**Comparison of distance to the site's neighbours, change in volume per atom and density of states near the Fermi level across point defects in crystals that contain titanium**

For 10 point defects in crystals that contain titanium, the distance to the site's neighbours, change in volume per atom and density of states near the Fermi level were calculated with PBE+D3(BJ) in GPAW. The results follow.

| crystal | crystal structure | defect | mean distance to neighbours (Å) | change in volume (%) | DOS within 0.4 eV of the Fermi level (states/eV per atom) |
|---|---|---|---|---|---|
| Ti2Sn2Te3S5 | Pm | 20% Cl | 2.76 | 3.8 | 0.353 |
| TiSnSe4 | P-3m1 | 25% Bi | 3.28 | 3.6 | 0.452 |
| HfTi4Se10 | P-3m1 | 10% Sb | 2.89 | 0.7 | 0.351 |
| TiMoS4 | P-6m2 | Al-doped, cell of 24 atoms | 2.42 | −0.2 | 0.217 |
| TiS2 | CdI2 type | 11.1% Sc, +3% biaxial strain in the (0001) plane | 2.53 | −0.4 | 0.169 |
| TiNbSn2S8 | P3m1 | 4.17% As | 2.58 | −0.7 | 0.279 |
| TiMoSe4 | P-6m2 | 6.25% As | 2.54 | −0.7 | 0.450 |
| TiPtSe4 | P-3m1 | 6.25% As | 2.57 | −0.9 | 0.271 |
| TiPtSnSe6 | P3m1 | As-doped, cell of 36 atoms | 2.66 | −1.1 | 0.354 |
| ZrTiSe2S2 | P-3m1 | 12.5% P | 2.44 | −1.5 | 0.227 |

A higher density of states near the Fermi level generally goes with a larger distance to the site's neighbours. An exception is TiMoSe4 with 6.25% As. With a higher density of states near the Fermi level than HfTi4Se10 with 10% Sb (0.450 states/eV per atom and 0.351 states/eV per atom), it has the smaller distance to the site's neighbours (2.54 Å and 2.89 Å). Crystals that contain sulfur, 5 in number, show a mean density of states near the Fermi level of 0.249 states/eV per atom, while the others show 0.376 states/eV per atom. With almost equal densities of states near the Fermi level, 0.452 states/eV per atom for TiSnSe4 with 25% Bi and 0.450 states/eV per atom for TiMoSe4 with 6.25% As, the two crystals still differ markedly in distance to the site's neighbours: 3.28 Å against 2.54 Å.